The table below gives the calculated band gaps of 12 crystals that contain germanium, obtained with HSE06 in VASP 6.6.1. The crystal structures had been relaxed beforehand with rev-vdW-DF2. Note on the columns: the mean atomic mass is taken from the formula, not calculated.

```
crystal     structure  band gap (eV)  mean atomic mass (u)
Mg2CdGeO4          Cm          0.878                 37.21
CuGeO2         P4/nmm          0.000                 42.04
GeS         NiAs type          0.000                 52.34
GeSnS2         Pmc2_1          1.431                 63.86
Ge2SeS         P2_1/m          1.462                 64.07
GaGe2BiS5        P3m1          0.752                 64.92
Ge2TeS         Pmn2_1          0.835                 76.23
Ge4Te2SeS      P2_1/m          0.668                 82.09
ScGe2BiSe5       P3m1          0.000                 88.23
Y2Ge2Te5        P-3m1          1.281                106.79
GeSb2Te4           Cm          0.362                118.08
GeBiSbTe4         R3m          0.635                130.54
```

GeSnS2 and GaGe2BiS5 have nearly the same mean atomic mass (63.86 u and 64.92 u) but clearly different band gaps (1.431 eV and 0.752 eV). Across these crystals, the band gap shows no clear trend with the mean atomic mass.

These calculations say nothing about whether every crystal here can be made, and some are known only on paper.